### Calculated volume per atom, bulk modulus and formation energy for crystals of space group Fm-3m that contain molybdenum

For 9 crystals of space group Fm-3m that contain molybdenum I give here the volume per atom, bulk modulus and formation energy. The values come from my own calculations with PBE, run in VASP. Mean atomic masses are taken from the formula of each crystal. They are not calculated results.

| crystal | volume per atom (Å³) | bulk modulus (GPa) | formation energy (eV/atom) | mean atomic mass (u) |
|---|---|---|---|---|
| Cr3Mo | 12.66 | 254.6 | 0.0699 | 63.0 |
| CrMo3 | 14.82 | 255.2 | 0.0550 | 85.0 |
| AlMo3 | 15.51 | 215.1 | 0.0015 | 78.7 |
| NbMo3 | 16.28 | 238.7 | -0.0888 | 95.2 |
| TaMo3 | 16.31 | 246.2 | -0.1140 | 117.2 |
| Ti3Mo | 16.54 | 134.6 | 0.0027 | 59.9 |
| InMo3 | 16.95 | 202.2 | 0.3890 | 100.7 |
| Nb3Mo | 17.37 | 192.8 | -0.0595 | 93.7 |
| Ta3Mo | 17.54 | 210.8 | -0.0600 | 159.7 |

The highest bulk modulus in the table belongs to CrMo3 (255.2 GPa), the lowest to Ti3Mo (134.6 GPa). A higher bulk modulus mostly goes with a smaller volume per atom in this table. The tendency does not hold for Ta3Mo and Ti3Mo: with 210.8 GPa the bulk modulus of Ta3Mo is higher than the 134.6 GPa of Ti3Mo, while the volume per atom of Ta3Mo, 17.54 Å³, is larger than that of Ti3Mo, 16.54 Å³.